Crystals of three elements: mean nearest-neighbour distance, minimum direct gap and formation energy

The table lists the mean nearest-neighbour distance, minimum direct gap and formation energy of 15 crystals of three elements, calculated with r2SCAN+D3(BJ)-ATM in the unnamed plane-wave code.

```
crystal            mean nearest-neighbour distance (Å)  minimum direct gap (eV)  formation energy (eV/atom)
SiGeO4 (P-42_1m)                                 1.786                     4.04                       −2.37
Mg3Zn2O5 (I4/mmm)                                2.096                     4.00                       −2.44
RbTaO3 (Amm2)                                    2.117                     3.38                       −2.87
SnSiO4 (P-42_1m)                                 1.827                     2.96                       −2.30
BiVO4 (I4_1/a)                                   1.839                     2.47                       −2.14
SrTiO3 (I4/mcm)                                  2.094                     2.33                       −3.50
LiAuO (I4/mmm)                                   1.988                     1.99                       −1.09
LiInTe2 (I-42d)                                  2.756                     1.96                       −0.77
LaBiO4 (C2/c)                                    2.118                     1.52                       −2.19
MoTeSe (Pnma)                                    2.591                     1.17                       −0.52
LiTaS3 (R3c)                                     2.362                     1.16                       −1.22
In4AsP3 (P3m1)                                   2.561                     0.81                       −0.36
GaCuSe2 (I-42d)                                  2.404                     0.62                       −0.57
In5BN6 (P31m)                                    1.908                     0.44                       −0.16
CuInS2 (P-4m2)                                   2.347                     0.36                       −0.69
```

The largest minimum direct gap belongs to SiGeO4 at 4.04 eV, the smallest minimum direct gap to CuInS2 at 0.36 eV. Crystals with a larger minimum direct gap mostly have a lower formation energy. SiGeO4 and SrTiO3 are an exception. With 4.04 eV against 2.33 eV, SiGeO4 has the larger minimum direct gap, yet its formation energy of −2.37 eV/atom is higher than the −3.50 eV/atom of SrTiO3. The minimum direct gap averages 2.84 eV among the 8 crystals that contain oxygen and 0.93 eV among the rest.